Calculated values of the minimum optical phonon frequency, volume per atom and formation energy follow for 14 crystals that contain gold. The method is MACE-MPA-0, and the program is MACE.

| crystal | structure | min. optical phonon at Γ (cm⁻¹) | volume per atom (Å³) | formation energy (eV/atom) |
|---|---|---|---|---|
| AlGa2Au3O6 | C2/m | 76.10 | 12.250 | -1.514 |
| Be4InAu3 | R3 | 60.94 | 13.584 | 0.024 |
| TiNi2Au | Heusler | 140.85 | 13.723 | -0.285 |
| AuBiP2O7 | C2 | 58.01 | 14.843 | -1.797 |
| VAu | P4/nmm | 80.49 | 15.470 | -0.006 |
| In2AgAuO4 | P-6m2 | 39.14 | 15.569 | -1.153 |
| Au3SbO4 | P-43n | -152.38 | 16.000 | -0.290 |
| Au3Pd | Cu3Au type | 86.01 | 17.343 | -0.076 |
| In2Ni2Au | P3m1 | 76.15 | 17.500 | -0.164 |
| AlAuS2 | P-3m1 | -85.67 | 17.555 | -0.358 |
| Zn3GaAu3Sb | R3m | 12.53 | 18.979 | -0.055 |
| BaZrAl4Au4 | P4mm | 36.52 | 20.740 | -0.513 |
| LaTaCoAu | Amm2 | 53.64 | 20.889 | -0.045 |
| In3Au2PdSn6 | Cm | 17.23 | 26.420 | -0.097 |

For these crystals, the minimum optical phonon frequency gives no clear indication of the formation energy. The minimum optical phonon frequency is almost equal for AlGa2Au3O6 and In2Ni2Au, at 76.10 cm⁻¹ and 76.15 cm⁻¹. Their formation energy differs clearly: -1.514 eV/atom against -0.164 eV/atom. The formation energy ranges from -1.797 eV/atom for AuBiP2O7 to 0.024 eV/atom for Be4InAu3. A negative entry in the phonon table denotes an imaginary frequency. Its presence shows that the structure is not stable in this form. Whether every crystal listed here can be made is not determined by these calculations, and some are known only as calculated structures.